Calculated density of states near the Fermi level, change in volume per atom and distance to the site's neighbours of point defects in crystals that contain germanium

Below are the density of states near the Fermi level, change in volume per atom and distance to the site's neighbours for 7 point defects in crystals that contain germanium. I obtained every value from PBEsol calculations run in GPAW.

<table>
<tr><th>crystal</th><th>crystal structure</th><th>defect</th><th>DOS within 0.4 eV of the Fermi level (states/eV per atom)</th><th>change in volume (%)</th><th>mean distance to neighbours (Å)</th></tr>
<tr><td>SrPd2Ge2</td><td>I4/mmm</td><td>Ta-doped, cell of 25 atoms</td><td>0.54</td><td>−4.1</td><td>3.345</td></tr>
<tr><td>GeSn</td><td>Pm</td><td>6.25% P</td><td>0.13</td><td>−0.3</td><td>2.556</td></tr>
<tr><td>Si8Ge7C</td><td>Amm2</td><td>7.14% As</td><td>0.08</td><td>−0.2</td><td>2.409</td></tr>
<tr><td>Ge7C</td><td>P-3m1</td><td>16.7% B</td><td>0.12</td><td>0.1</td><td>2.251</td></tr>
<tr><td>Ca2Cd6SiGe</td><td>P4mm</td><td>16.7% In</td><td>0.38</td><td>0.8</td><td>2.959</td></tr>
<tr><td>Si2Ge9C</td><td>P3m1</td><td>Bi-doped, cell of 36 atoms</td><td>0.16</td><td>2.4</td><td>2.690</td></tr>
<tr><td>Ge7Sn</td><td>Amm2</td><td>14.3% As</td><td>0.26</td><td>2.6</td><td>2.546</td></tr>
</table>

Among these results, Si8Ge7C with 7.14% As has the lowest density of states near the Fermi level (0.08 states/eV per atom) and Ta-doped SrPd2Ge2 the highest density of states near the Fermi level (0.54 states/eV per atom). I see a general tendency for a larger distance to the site's neighbours to go with a higher density of states near the Fermi level. I note an exception in GeSn with 6.25% P compared with Ge7Sn with 14.3% As: its distance to the site's neighbours is larger (2.556 Å versus 2.546 Å), while its density of states near the Fermi level is lower (0.13 states/eV per atom versus 0.26 states/eV per atom).